### Crystals of two elements: calculated density and maximum atomic spin moment

For 6 crystals of two elements, density and maximum atomic spin moment were computed using optB86b-vdW in VASP, and the results are collected below. Unlike the other columns, the mean atomic mass needs no calculation, only the formula.

```
crystal   structure  density (g/cm³)  max. spin moment of an atom (μB)  mean atomic mass (u)
Mn3Pt    Cu3Au type           12.657                               0.6                    90
MnPd         P4/mmm            9.405                               3.7                    81
MnPt      CsCl type           13.970                               3.8                   125
MgCo        WC type            4.916                               1.3                    42
AgRh         P4/mmm           11.345                               0.6                   105
FeN          I4/mmm            7.029                               2.0                    35
```

The density ranges from 4.916 g/cm³ for MgCo to 13.970 g/cm³ for MnPt. The density mostly follows the mean atomic mass: the higher the one, the higher the other, with some exceptions.

Compare MgCo with FeN. The mean atomic mass of MgCo is 42 u, that of FeN 35 u, and yet the density of MgCo (4.916 g/cm³) is lower than that of FeN (7.029 g/cm³). Why MgCo is less dense than FeN despite heavier atoms: more room per atom. Each atom takes 14.1 Å³ in MgCo and 8.3 Å³ in FeN. With density equal to mean atomic mass over volume per atom, this is the reason. Splitting the table, the 3 crystals that contain manganese give a mean density of 12.011 g/cm³, and the remaining ones 7.763 g/cm³.